## Surface energy and mean nearest-neighbour distance computed for films with (100) faces

For 10 films with (100) faces, the surface energy and mean nearest-neighbour distance were calculated with SevenNet-l3i5 in SevenNet 0.13.0 and are given in the table.

| crystal | crystal structure | film | surface energy (J/m²) | mean nearest-neighbour distance (Å) |
|---|---|---|---|---|
| Li2Mg(100) | Cmcm | 4.9 Å | 0.4 | 2.9361 |
| ZrHfO4(100) | Pmmn | 5.4 Å | 1.6 | 2.0753 |
| HfNiSi2(100) | Pmn2_1 | 3.9 Å | 1.4 | 2.4138 |
| NiSi(100) | Pnma | 7.7 Å | 1.9 | 2.2984 |
| VS2(100) | rutile | 11.3 Å | 0.0 | 2.2750 |
| SiGeO4(100) | Pmn2_1 | 4.2 Å | 1.9 | 1.6981 |
| Co2NiSi6(100) | I4/mmm | 7.6 Å | 1.5 | 2.3106 |
| TiO2(100) | rutile | 7.0 Å | 0.7 | 1.8830 |
| ThOsSi3(100) | I4mm | 12.6 Å | 1.2 | 2.5162 |
| MgZnF4(100) | P-42_1m | 9.5 Å | 0.5 | 1.9909 |

A mean surface energy of 1.6 J/m² is found for the 5 crystals that contain silicon, compared with 0.6 J/m² for the rest. Sorting by the surface energy does not bring the mean nearest-neighbour distance into any recognisable order.